# Computed maximum shift of a host atom and maximum atomic spin moment for point defects in crystals that contain oxygen

The table below lists maximum shift of a host atom and maximum atomic spin moment for 12 point defects in crystals that contain oxygen, calculated with PBEsol in the unnamed code.

| crystal | crystal structure | defect | max. shift of a host atom (Å) | max. spin moment of an atom (μB) |
|---|---|---|---|---|
| Ba3ZrHf2O9 | P4/mmm | Ba vacancy (site 1 of 2), cell of 29 atoms | 0.11 | 0.133 |
| GeBi2O5 | Cmc2_1 | F interstitial, cell of 33 atoms | 0.73 | 0.136 |
| KClO3 | P2_1/m | Cl vacancy, cell of 39 atoms | 1.34 | 0.274 |
| LaCe2O3 | P-3m1 | Ce vacancy, cell of 23 atoms | 0.13 | 0.297 |
| SiGeO4 | C2 | F interstitial, cell of 37 atoms | 0.48 | 0.334 |
| Y2CN2O2 | P6_3/mmc | C vacancy, cell of 41 atoms | 0.60 | 0.365 |
| TaNbAl2O8 | Cm | Al vacancy (site 1 of 2), cell of 35 atoms | 0.27 | 0.449 |
| Y2TaNbO8 | C2 | Y vacancy (site 2 of 2), cell of 23 atoms | 0.28 | 0.524 |
| Hf2TiVO8 | Pm | O vacancy (site 6 of 8), cell of 23 atoms | 0.19 | 0.698 |
| Si3GeO8 | C2 | Si vacancy (site 2 of 2), cell of 23 atoms | 0.52 | 0.718 |
| NbVO4 | P2_1 | O vacancy (site 3 of 4), cell of 35 atoms | 0.34 | 1.365 |
| InFe3O6 | R3 | Fe vacancy (site 2 of 3), cell of 39 atoms | 0.14 | 3.492 |

The maximum shift of a host atom of the Cl vacancy in KClO3 is the largest in the set (1.34 Å), and that of the Ba vacancy in Ba3ZrHf2O9 is the smallest (0.11 Å). In this set, maximum atomic spin moment does not follow maximum shift of a host atom in any clear way.